Below are 7 crystals of space group Cm. For each, the band gap and formation energy were calculated. The calculations used r2SCAN in the unnamed code.

\begin{tabular}{lrr}
\hline
crystal & band gap (eV) & formation energy (eV/atom) \\
\hline
In4Te5O & 1.03 & -0.56 \\
Sn5SbAs6 & 0.00 & 0.02 \\
ZrSiGeN4 & 0.60 & -0.72 \\
Al2CoPd6 & 0.00 & -0.49 \\
AlIn4Sb5 & 0.39 & -0.24 \\
Cd3SeS2 & 1.33 & -0.80 \\
InB3P2N2 & 0.00 & -0.07 \\
\hline
\end{tabular}

Crystals with a larger band gap mostly have a lower formation energy. In4Te5O and ZrSiGeN4 break the tendency. With 1.03 eV, the band gap of In4Te5O is larger than the 0.60 eV of ZrSiGeN4. Its formation energy, -0.56 eV/atom, is higher than the -0.72 eV/atom of ZrSiGeN4.